**Worked example on crystals of space group Cmcm that contain oxygen: band gaps**

For this exercise, the band gaps of 18 crystals of space group Cmcm that contain oxygen were calculated with PBE0@PBE, using GPAW, and collected in the table below. We took the crystal structures as previously relaxed with PBE. The mean atomic mass needed no calculation of the kind described above, since it followed from the formula alone.

```
crystal,mean atomic mass (u),band gap (eV)
LiNbO3,29.6,6.0
RbHO,34.2,5.3
CdSO4,34.7,5.5
Ga2O3,37.5,3.4
CdSeO4,42.6,4.2
MgSn2O5,42.7,4.0
Y3NbO7,42.9,5.5
Zr3N2O3,43.7,5.0
ZnSn2O5,47.8,3.2
MgHfO3,50.2,5.3
TaSbO5,54.7,4.6
La3NbO7,56.5,5.5
MgHf2O5,57.7,7.2
SrHfO3,62.8,6.4
SrPbO3,68.6,2.6
CaBi2O4,74.6,2.6
Hf3N2O3,76.4,5.4
HfPbO3,86.7,3.9
```

Nearly equal band gaps did not mean similar mean atomic masses: Y3NbO7 and Hf3N2O3, at 5.5 eV and 5.4 eV, had mean atomic masses of 42.9 u and 76.4 u. Sorting the crystals by band gap left their mean atomic mass values in no recognisable order.